Computed electron affinity, band gap and ionisation energy of selected films with (100) faces

Listed here are 9 films with (100) faces together with their electron affinity, band gap and ionisation energy. The values come from HSE06 calculations run in VASP. All geometries had been relaxed with r2SCAN prior to the calculations reported here.

```
crystal        crystal structure    film  electron affinity (eV)  band gap (eV)  ionisation energy (eV)
PbO2(100)                 rutile   5.0 Å                     6.9            1.9                     8.7
TiO2(100)                 rutile  11.5 Å                     5.0            3.6                     8.6
P3N5(100)                   Imm2   3.9 Å                     4.7            0.5                     5.2
In3SbAs2(100)              I-4m2   8.8 Å                     3.8            1.3                     5.1
In3As2P(100)                Imm2   8.5 Å                     3.7            1.7                     5.4
MnSeO3(100)                 Pnma   9.0 Å                     3.3            3.7                     7.0
BaCdPF(100)               P4/nmm   6.6 Å                     2.6            1.5                     4.1
ThSeO(100)                P4/nmm   6.0 Å                     2.3            2.9                     5.2
YScN2(100)                P4/nmm  10.1 Å                     2.0            1.5                     3.6
```

Among these crystals, PbO2(100) has the largest electron affinity (6.9 eV) and YScN2(100) the smallest (2.0 eV). On the whole, the ionisation energy and the electron affinity rise together: a higher ionisation energy mostly goes with a larger electron affinity. One exception is MnSeO3(100). Its ionisation energy of 7.0 eV is higher than the 5.2 eV of P3N5(100), but its electron affinity, 3.3 eV, is smaller than that of P3N5(100), 4.7 eV.